## Minimum optical phonon frequency and elastic constant C33 of crystals of space group R32

This table gives minimum optical phonon frequency and elastic constant C33 for 15 crystals of space group R32. The values are not measured. They were calculated with PET-OMat-S, using UPET.

| crystal | min. optical phonon at Γ (cm⁻¹) | C33 (GPa) |
|---|---|---|
| Mn2FeTe3 | 63 | 49 |
| Mg3V2As3 | -54 | 103 |
| LiFeC2O6 | 64 | 121 |
| Mn3Au3O8 | -101 | 125 |
| Hf3Ga2W3 | 18 | 160 |
| Fe3Au3O8 | -107 | 165 |
| Zr3Nb2Al | 15 | 175 |
| LiAgOs2O6 | 73 | 220 |
| Nb3W5 | 98 | 295 |
| CrCoO3 | 244 | 310 |
| Ru5Mo3 | 90 | 333 |
| W5Mo3 | 106 | 374 |
| Hf3Ti3N4 | 116 | 391 |
| W3P2C | 121 | 505 |
| Mo3PC2 | 158 | 596 |

When the crystals are compared by elastic constant C33, those with a higher elastic constant C33 mostly also have a higher minimum optical phonon frequency. The tendency does not hold for Fe3Au3O8 and Mn2FeTe3. For Fe3Au3O8, the elastic constant C33 is 165 GPa and the minimum optical phonon frequency is -107 cm⁻¹. For Mn2FeTe3, they are 49 GPa and 63 cm⁻¹. So Fe3Au3O8 has the higher elastic constant C33 but the lower minimum optical phonon frequency. Split the table in two groups. The 3 crystals that contain molybdenum have a mean elastic constant C33 of 434 GPa, and all others have a mean of 218 GPa. The elastic constant C33 is highest for Mo3PC2, at 596 GPa, and lowest for Mn2FeTe3, at 49 GPa.

In the table of phonon frequencies, a negative value stands for an imaginary frequency. An imaginary frequency means that the structure is not stable in this form.